**Calculated formation energy and density for a set of crystals that contain silicon**

The table below collects the formation energy and density of 7 crystals that contain silicon, all of which were calculated at the PBEsol level with VASP 6.6.1.

| crystal | formation energy (eV/atom) | density (g/cm³) |
|---|---|---|
| Co2Ir2Si3Ge (Pm) | -0.6004 | 10.7 |
| SiSn2C2 (R3m) | 1.0036 | 5.7 |
| Ti4SiN3 (P6_3/mmc) | -1.6714 | 5.1 |
| ScNbSi2 (Pmn2_1) | -0.8115 | 5.0 |
| SiGe4 (I-4m2) | 0.0086 | 4.8 |
| Sr4Al3GaSi4H4 (P3m1) | -0.4690 | 3.5 |
| SrScSi4 (I-4m2) | -0.3818 | 3.5 |

No consistent connection between the formation energy and the density emerges from these data.